## Films with (11-20) faces: mean nearest-neighbour distance and surface energy

Using PET-OMat-S as implemented in UPET 0.3.1, the mean nearest-neighbour distance and surface energy were calculated for 13 films with (11-20) faces. The results are shown below.

```
crystal            crystal structure    film  mean nearest-neighbour distance (Å)  surface energy (J/m²)
ScTlS2(11-20)               P6_3/mmc   7.5 Å                                 2.61                    0.4
MnTe(11-20)                NiAs type   6.3 Å                                 2.72                    0.5
WMo2C3(11-20)                  P-6m2   5.8 Å                                 2.08                    3.5
TaW2N3(11-20)                  P-6m2   4.4 Å                                 2.10                    2.1
Si3Sn2Pb3(11-20)                P3m1   4.4 Å                                 2.63                    0.3
Al2GaIn2P5(11-20)                R3m   8.0 Å                                 2.39                    0.7
MgZnHgTe3(11-20)                P3m1  11.2 Å                                 2.72                    0.2
CaCd2P2(11-20)                 P-3m1   8.6 Å                                 2.68                    0.7
In2PN(11-20)                    P3m1   3.8 Å                                 2.17                    0.4
TaNbC2(11-20)                  P-6m2   7.6 Å                                 2.15                    2.3
CoCuSi4(11-20)                  R-3m   5.8 Å                                 2.33                    1.2
HfNbCN(11-20)                    R3m   6.4 Å                                 2.13                    2.7
Fe2Ni2AsP(11-20)                R-3m   5.6 Å                                 2.23                    1.4
```

Crystals with a larger mean nearest-neighbour distance mostly have a lower surface energy. Not every pair follows this. Although Al2GaIn2P5(11-20) has a larger mean nearest-neighbour distance than In2PN(11-20) (2.39 Å against 2.17 Å), its surface energy is higher (0.7 J/m² against 0.4 J/m²). The trend also fails for MnTe(11-20) and Si3Sn2Pb3(11-20): MnTe(11-20) has the larger mean nearest-neighbour distance of the two (2.72 Å against 2.63 Å), but its surface energy is higher, 0.5 J/m² compared with 0.3 J/m² for Si3Sn2Pb3(11-20). With mean nearest-neighbour distances of 2.08 Å and 2.10 Å, WMo2C3(11-20) and TaW2N3(11-20) are close in mean nearest-neighbour distance, but their surface energies (3.5 J/m² and 2.1 J/m²) are not.